### Calculated density of states near the Fermi level, distance to the site's neighbours, change in volume per atom and substitution energy of sulfur-doped crystals

For each of the 11 sulfur-doped crystals below, the density of states near the Fermi level, distance to the site's neighbours, change in volume per atom and substitution energy were calculated with r2SCAN, using VASP.

| crystal | crystal structure | defect | DOS within 0.4 eV of the Fermi level (states/eV per atom) | mean distance to neighbours (Å) | change in volume (%) | substitution energy (eV) |
|---|---|---|---|---|---|---|
| In3Sb2P | P3m1 | S-doped, cell of 24 atoms | 0.12 | 2.691 | -1.30 | -0.30 |
| AlIn2Sb2As | P3m1 | S-doped, cell of 24 atoms | 0.13 | 2.621 | -1.72 | -0.47 |
| AlInSbN | R3m | S-doped, cell of 28 atoms | 0.17 | 2.496 | -1.96 | -2.26 |
| ZrHfCN | R3m | S-doped, cell of 28 atoms | 0.23 | 2.492 | 2.71 | 0.44 |
| InPd5P | P4/mmm | S-doped, cell of 28 atoms | 0.25 | 2.453 | 0.43 | 1.24 |
| Hf3CN2 | P2/m | S-doped, cell of 24 atoms | 0.26 | 2.456 | 3.79 | 2.84 |
| Hf4CN3 | Pm-3m | S-doped, cell of 32 atoms | 0.29 | 2.447 | 2.62 | 1.62 |
| TaNb2CN2 | I4mm | S-doped, cell of 30 atoms | 0.35 | 2.502 | 3.22 | 1.73 |
| Ta2WMoC4 | Amm2 | S-doped, cell of 24 atoms | 0.42 | 2.364 | 2.83 | -1.10 |
| Zr2HfTiN2 | Amm2 | S-doped, cell of 24 atoms | 0.45 | 2.403 | 3.64 | 1.20 |
| TaNb5C6 | R32 | S-doped, cell of 24 atoms | 0.45 | 2.348 | 3.41 | 0.89 |

- As a rule, though not always, a higher density of states near the Fermi level comes with a smaller distance to the site's neighbours.
- S-doped TaNb2CN2 and S-doped InPd5P run against this trend. The density of states near the Fermi level of S-doped TaNb2CN2 is higher (0.35 states/eV per atom versus 0.25 states/eV per atom), while its distance to the site's neighbours is larger (2.502 Å versus 2.453 Å).
- Crystals that contain antimony, of which there are 3, have a mean density of states near the Fermi level of 0.14 states/eV per atom. The rest average 0.34 states/eV per atom.

The energies listed are for neutral defects, and the atoms removed or added are exchanged with the pure elements.